### Calculated Debye temperature, longitudinal speed of sound and lattice parameter a of crystals of space group Imm2 that contain arsenic

The table below lists the Debye temperature, longitudinal speed of sound and lattice parameter a of 10 crystals of space group Imm2 that contain arsenic. All values were calculated with PBEsol in VASP.

```
crystal,elastic Debye temperature (K),longitudinal speed of sound (km/s),a (Å)
In3SbAs2,220.6,3.84,4.41
In3SbAsP,231.3,4.00,4.36
Ga3Sb2As,273.6,4.28,4.22
Ga3SbAs2,300.6,4.53,4.12
Ga2InAs2P,319.1,4.85,4.04
Ga2In3AsP4,321.1,5.00,4.05
Al3In2As4P,321.9,5.10,4.10
Ta2AsP,402.9,5.46,3.35
Al5As4P,403.4,6.12,3.99
B3AsP2,888.4,9.69,3.26
```

Ranking the crystals by longitudinal speed of sound gives exactly the same order as ranking them by Debye temperature. Averaged over the 4 crystals that contain antimony, the Debye temperature is 256.5 K. For the others, the mean is 442.8 K. At the two ends of the range in Debye temperature are B3AsP2, with 888.4 K, and In3SbAs2, with 220.6 K.